### Calculated density, mean nearest-neighbour distance and band gap for crystals of space group Pm that contain nitrogen

Here we look at 11 crystals of space group Pm that contain nitrogen. The table shows their density, mean nearest-neighbour distance and band gap. We calculated these values with rev-vdW-DF2, using VASP. The average atomic mass is given for reference. It follows from the formula of each crystal.

```
crystal,mean atomic mass (u),density (g/cm³),mean nearest-neighbour distance (Å),band gap (eV)
Cu2C2SN2O,28.4,3.01,1.42,1.90
Li2C2SN2O,14.2,1.58,1.45,4.04
Au2C2SN2O,61.8,5.75,1.46,1.62
AlB5N6,13.8,2.48,1.47,2.04
Ag2C2SN2O,39.5,3.81,1.48,1.99
Al3B5N8,15.4,2.41,1.52,2.16
AlBN2,16.5,2.87,1.54,1.58
B2PN,16.7,2.24,1.56,1.48
ScB3N4,16.7,3.38,1.56,0.68
B3SbN4,26.3,4.58,1.56,0.00
InB3N4,25.4,4.81,1.57,0.00
```

Follow the band gap along Cu2C2SN2O 1.90 eV, Ag2C2SN2O 1.99 eV, Au2C2SN2O 1.62 eV. It does not move steadily in one direction as the element moves down its group. The mean nearest-neighbour distance and the band gap tend to move in opposite directions. Where the mean nearest-neighbour distance is larger, the band gap is usually smaller. A few crystals may not follow this. Take Al3B5N8 and Cu2C2SN2O as a counterexample. Their mean nearest-neighbour distance values are 1.52 Å and 1.42 Å. Their band gap values are 2.16 eV and 1.90 eV. So Al3B5N8 has the larger mean nearest-neighbour distance, but its band gap is larger. Likewise, Ag2C2SN2O and Au2C2SN2O do not fit the tendency. The mean nearest-neighbour distance of Ag2C2SN2O, 1.48 Å, is larger than the 1.46 Å of Au2C2SN2O. Even so, Ag2C2SN2O has the larger band gap. Its value is 1.99 eV, while Au2C2SN2O has 1.62 eV. Some crystals contain sulfur. There are 4 of them. On average, their band gap is 2.39 eV. For the others, the average is 1.13 eV.